### The basal-plane product of resistivity and mean free path, elastic constant C13 and Drude plasma energy of crystals that contain niobium

For 18 crystals that contain niobium, the basal-plane product of resistivity and mean free path, elastic constant C13 and Drude plasma energy were computed with PBEsol in the unnamed code, and the results appear in the table.

| crystal | structure | basal-plane product of resistivity and mean free path (×10⁻¹⁶ Ω m²) | C13 (GPa) | Drude plasma energy (eV) |
|---|---|---|---|---|
| Ta2NbMo3 | P4/mmm | 6.61 | 157 | 7.928 |
| Ti2NbCN2 | I4/mmm | 6.55 | 115 | 6.478 |
| NbWC | R3m | 7.98 | 191 | 5.864 |
| Nb2Si | CdI2 type | 10.14 | 143 | 5.489 |
| HfNb2C3 | P-3m1 | 11.20 | 181 | 5.418 |
| TaNbSi4 | P4/mmm | 11.93 | 107 | 5.418 |
| NbPtIrRu | P4mm | 7.30 | 200 | 5.406 |
| TiNbAl2 | I4/mmm | 10.96 | 109 | 4.733 |
| NbAlCoCu | P4mm | 8.81 | 141 | 4.700 |
| TiNb2CN2 | P-6m2 | 8.18 | 115 | 4.226 |
| TiNbMoC2 | R3m | 14.65 | 152 | 4.113 |
| NbWSi4 | P4/mmm | 16.89 | 105 | 3.742 |
| NbVCO | P3m1 | 12.90 | 143 | 3.509 |
| NbN | NiAs type | 23.92 | 180 | 3.487 |
| NbCo2Cu | P4/mmm | 19.88 | 142 | 2.634 |
| NbAlCO | P3m1 | 33.64 | 88 | 2.567 |
| NbNiGe | P6_3mc | 63.81 | 122 | 2.499 |
| NbAlC2 | P-6m2 | 46.19 | 107 | 2.047 |

Crystals with a higher Drude plasma energy mostly had a smaller basal-plane product of resistivity and mean free path. A counterexample came from TaNbSi4 and TiNb2CN2: with 5.418 eV the Drude plasma energy of TaNbSi4 was higher than the 4.226 eV of TiNb2CN2, but its basal-plane product of resistivity and mean free path of 11.93 ×10⁻¹⁶ Ω m² was larger than 8.18 ×10⁻¹⁶ Ω m².